This table gives minimum direct gaps for 6 crystals of space group C2. None of these values are measured. They come from BLYP calculations carried out in VASP 6.6.1. The crystal structures had been relaxed with PBEsol before these calculations. The mean atomic mass in the table is not a result of the calculations. It follows directly from the formula.

| crystal | mean atomic mass (u) | minimum direct gap (eV) |
|---|---|---|
| Si6Ge7Sn | 56.8 | 1.12 |
| Al5Ga2As7 | 57.1 | 1.48 |
| TiC3O8 | 17.7 | 2.57 |
| SnC3O8 | 23.6 | 2.96 |
| GeC3O8 | 19.7 | 4.29 |
| SiC3O8 | 16.0 | 6.84 |

Looking at the minimum direct gap column, the largest value is 6.84 eV for SiC3O8 and the smallest is 1.12 eV for Si6Ge7Sn. The mean atomic mass and the minimum direct gap tend to move in opposite directions here: a higher mean atomic mass usually comes with a smaller minimum direct gap. Compare Al5Ga2As7 with Si6Ge7Sn. Although Al5Ga2As7 has the higher mean atomic mass (57.1 u versus 56.8 u), its minimum direct gap of 1.48 eV is larger than the 1.12 eV of Si6Ge7Sn.